### Maximum gap near the Fermi level, distance to the site's neighbours and change in volume per atom of chlorine-doped crystals

Table 1 gives calculated values of maximum gap near the Fermi level, distance to the site's neighbours and change in volume per atom for 13 chlorine-doped crystals. The calculations used PBEsol and were run in the unnamed code.

```
crystal,crystal structure,defect,max. gap near the Fermi level (eV),mean distance to neighbours (Å),change in volume (%)
Na2SO4,Fddd,"Cl-doped, cell of 28 atoms",2.897,2.5431,10.3
GeSnO4,P2/c,"Cl-doped, cell of 24 atoms",0.747,2.3720,7.4
TiO2,Pbcn,"Cl-doped, cell of 24 atoms",2.471,2.3491,5.6
SrTiO3,P4/mmm,"Cl-doped, +1.5% biaxial strain in the (001) plane, cell of 30 atoms",1.876,2.3502,4.2
Sr2ZrHfO6,I4/m,"Cl-doped, cell of 40 atoms",3.741,2.4325,2.7
Sc2O3,C2/m,"Cl-doped, cell of 30 atoms",3.514,2.5110,2.6
La2Si2O7,P2_1/m,"Cl-doped, cell of 44 atoms",4.401,2.0897,2.4
Zn2CdS3,I-4m2,"Cl-doped, cell of 30 atoms",1.455,2.6175,2.1
Mg2InCuS4,I-42m,"Cl-doped, cell of 32 atoms",0.691,2.6602,1.6
GaAs,wurtzite,"Cl-doped, cell of 48 atoms",0.325,2.6863,1.4
Zn2GaAgSe4,I-42m,"Cl-doped, cell of 32 atoms",0.553,2.6231,1.1
ZnTe,zinc blende,"Cl-doped, cell of 32 atoms",1.039,2.6171,-0.1
GaInS2,Pmn2_1,"Cl-doped, cell of 32 atoms",0.735,2.6862,-2.3
```

Of the crystals listed, Cl-doped GaAs has the largest distance to the site's neighbours, at 2.6863 Å. The smallest distance to the site's neighbours belongs to Cl-doped La2Si2O7, at 2.0897 Å. Crystals with a larger maximum gap near the Fermi level tend to have a smaller distance to the site's neighbours. Cl-doped Na2SO4 runs against this tendency when compared with Cl-doped GeSnO4. Its maximum gap near the Fermi level is larger, with 2.897 eV as opposed to 0.747 eV. Its distance to the site's neighbours, however, is larger, with 2.5431 Å as opposed to 2.3720 Å. The tendency also fails for Cl-doped Sr2ZrHfO6 and Cl-doped TiO2. Of the two, Cl-doped Sr2ZrHfO6 has the larger maximum gap near the Fermi level, at 3.741 eV, while Cl-doped TiO2 has 2.471 eV. The distance to the site's neighbours of Cl-doped Sr2ZrHfO6, at 2.4325 Å, is larger than that of Cl-doped TiO2, at 2.3491 Å. Crystals that contain oxygen number 7 in this table. Their mean distance to the site's neighbours is 2.3782 Å, compared with 2.6484 Å for the others.